Maximum atomic spin moment and gap between filled and empty levels calculated for point defects in crystals that contain tin

The table below lists the maximum atomic spin moment and gap between filled and empty levels of 6 point defects in crystals that contain tin. All values were calculated with PBEsol in GPAW.

| crystal | crystal structure | defect | max. spin moment of an atom (μB) | gap between filled and empty levels (eV) |
|---|---|---|---|---|
| Ti2MnSnO6 | R3 | Mn vacancy, cell of 39 atoms | 4.29 | 0.847 |
| RbSn2P3O12 | R-3 | Bi-doped, cell of 36 atoms | 0.16 | 0.251 |
| Cs6ZnSnS6 | Cm | P-doped, cell of 28 atoms | 0.24 | 0.095 |
| Sr2SnS4 | Ama2 | 12.5% Cl | 0.18 | 0.000 |
| Mg2GeSnN4 | Pc | N vacancy (site 2 of 4), cell of 31 atoms | 0.11 | 0.000 |
| Sn3N4 | Fd-3m | In-doped, cell of 28 atoms | 0.05 | 0.000 |

When the crystals were compared, those with a larger maximum atomic spin moment mostly also had a larger gap between filled and empty levels. An exception to this was P-doped Cs6ZnSnS6: its maximum atomic spin moment (0.24 μB) was larger than that of Bi-doped RbSn2P3O12 (0.16 μB), but its gap between filled and empty levels (0.095 eV) was smaller than that of Bi-doped RbSn2P3O12 (0.251 eV).